Table of calculated ionisation energy and electron affinity: sheets that contain hafnium

Below are 10 sheets that contain hafnium, each with its ionisation energy and electron affinity as calculated with PBE in GPAW. A relaxation with PBE+D3(BJ) precedes these calculations and supplies the crystal structures.

| crystal | form | ionisation energy (eV) | electron affinity (eV) |
|---|---|---|---|
| HfSeS | 2 layers | 5.698 | 5.05 |
| ZrHf3Se4S4 | 2 layers | 5.704 | 5.20 |
| ZrHfSnSe6 | single layer | 5.733 | 5.60 |
| ZrHf2S6 | 2 layers | 6.340 | 5.27 |
| HfSnS4 | 2 layers | 6.531 | 6.31 |
| ZrHfS4 | 2 layers | 6.348 | 5.31 |
| HfPt3Se8 | single layer | 5.127 | 4.51 |
| HfSn2S6 | 2 layers | 6.814 | 5.85 |
| HfBrN | single layer | 6.095 | 3.96 |
| HfTiS4 | single layer | 6.019 | 5.63 |

Ranking the crystals by ionisation energy and by electron affinity gives broadly similar orders, with a higher ionisation energy usually meaning a larger electron affinity. HfBrN departs from this tendency: its ionisation energy is higher than that of ZrHf3Se4S4 (6.095 eV against 5.704 eV), yet its electron affinity is smaller (3.96 eV against 5.20 eV). HfSnS4 has the largest electron affinity in the table, at 6.31 eV, and HfBrN the smallest, at 3.96 eV. The 3 crystals that contain tin have a mean electron affinity of 5.92 eV, the others a mean of 4.99 eV.